**Calculated elastic constant C44, transverse speed of sound and minimum optical phonon frequency for crystals that contain silver**

The values in the following table are the elastic constant C44, transverse speed of sound and minimum optical phonon frequency of 11 crystals that contain silver. I obtained them from PET-OMat-S calculations carried out in UPET.

```
crystal      structure  C44 (GPa)  transverse speed of sound (km/s)  min. optical phonon at Γ (cm⁻¹)
AlAgRhRu         F-43m       88.0                             2.284                              128
Al3CoAg           P3m1       64.0                             3.411                              134
Al2NiAg        Heusler       61.0                             2.329                              116
Al6Co3Ni2Ag      P-3m1       52.3                             2.998                               76
ZrAg5            F-43m       46.4                             2.061                               15
NiAg              R-3m       41.8                             2.274                              109
Ca3Ag3SbAs2      P-62m       34.3                             2.344                               57
Al7Ag             R-3m       27.9                             2.699                               46
TlFeAg2S4          I-4       21.4                             1.647                               42
Mg3Ag2S4         P-43m       16.7                             2.083                               56
Ag3Se2         P-42_1m        8.7                             1.244                               36
```

The highest minimum optical phonon frequency in the table belongs to Al3CoAg (134 cm⁻¹), the lowest to ZrAg5 (15 cm⁻¹). Where one crystal has a higher elastic constant C44 than another, its minimum optical phonon frequency is usually higher too. The minimum optical phonon frequency of ZrAg5 is lower than that of Mg3Ag2S4 (15 cm⁻¹ against 56 cm⁻¹), even though ZrAg5 has the higher elastic constant C44 (46.4 GPa against 16.7 GPa). Among the crystals that contain aluminium, 5 in all, the minimum optical phonon frequency averages 100 cm⁻¹. The remaining crystals average 52 cm⁻¹.